Listed here are 9 point defects in crystals that contain rhenium with their substitution energy, distance to the site's neighbours and density of states near the Fermi level. The values were calculated with PBEsol, using VASP 6.6.1.

```
crystal,crystal structure,defect,substitution energy (eV),mean distance to neighbours (Å),DOS within 0.4 eV of the Fermi level (states/eV per atom)
Re,hcp,"Zn-doped, cell of 36 atoms",0.9,2.75,0.8
Re3N,Amm2,"Sn-doped, +3% biaxial strain in the (11-20) plane, cell of 32 atoms",2.4,2.86,0.5
Be4GaRe,F-43m,"Zn-doped, cell of 24 atoms",0.3,2.59,0.5
AlRe2,I4/mmm,"Mn-doped, cell of 27 atoms",0.2,2.78,0.5
ReMoTe2S2,Imm2,"Sb-doped, cell of 24 atoms",2.1,2.67,0.4
Re2N,P6_3/mmc,"C-doped, cell of 24 atoms",-0.1,2.15,0.4
Re2C,P6_3/mmc,"N-doped, cell of 24 atoms",-0.2,2.16,0.3
ReB2,P6_3/mmc,"C-doped, cell of 24 atoms",1.5,1.78,0.2
ReW2O9,Cmmm,"P-doped, cell of 24 atoms",4.3,2.46,0.1
```

The density of states near the Fermi level ranges from 0.1 states/eV per atom for P-doped ReW2O9 to 0.8 states/eV per atom for Zn-doped Re. Crystals with a higher density of states near the Fermi level tend to have a larger distance to the site's neighbours as well, although the relation is not strict. Compared with Sn-doped Re3N, Zn-doped Re has the higher density of states near the Fermi level (0.8 states/eV per atom against 0.5 states/eV per atom) and yet the smaller distance to the site's neighbours (2.75 Å against 2.86 Å).

The defects are neutral, and their energies are for atoms exchanged with the pure elements.